Using PBEsol in VASP 6.6.1, we calculated the change in volume per atom, distance to the site's neighbours and density of states near the Fermi level of 8 point defects in crystals that contain carbon, and the results are listed below.

```
crystal    crystal structure                      defect  change in volume (%)  mean distance to neighbours (Å)  DOS within 0.4 eV of the Fermi level (states/eV per atom)
Hf2Ti2WC5                R3m                       20% B                  2.08                             2.30                                                       0.30
TiNbCN                P4/mmm  Ta-doped, cell of 32 atoms                  0.02                             2.16                                                       0.38
Sc8CN3                  R-3m  Ta-doped, cell of 24 atoms                 -1.61                             2.14                                                       0.67
Ta3Nb2C5                R-3m                     6.67% B                  0.55                             2.25                                                       0.33
ZrTaC2                  R-3m   N-doped, cell of 28 atoms                 -0.38                             2.29                                                       0.28
ZrWCS                  P-6m2  Br-doped, cell of 32 atoms                  1.15                             2.76                                                       0.43
Ta4NbC5                 R-3m                     6.67% B                  0.53                             2.24                                                       0.32
In2Fe2SeC               P4mm  Sb-doped, cell of 24 atoms                  1.07                             2.56                                                       0.64
```

For change in volume per atom, the extremes are Hf2Ti2WC5 with 20% B (2.08 %), with the largest value, and Ta-doped Sc8CN3 (-1.61 %), with the smallest value. In most cases, the crystals with a larger change in volume per atom also show a larger distance to the site's neighbours. Exceptions exist. Take Ta4NbC5 with 6.67% B: its change in volume per atom, 0.53 %, is larger than that of N-doped ZrTaC2, -0.38 %. Yet its distance to the site's neighbours, 2.24 Å, is smaller than that of N-doped ZrTaC2, 2.29 Å.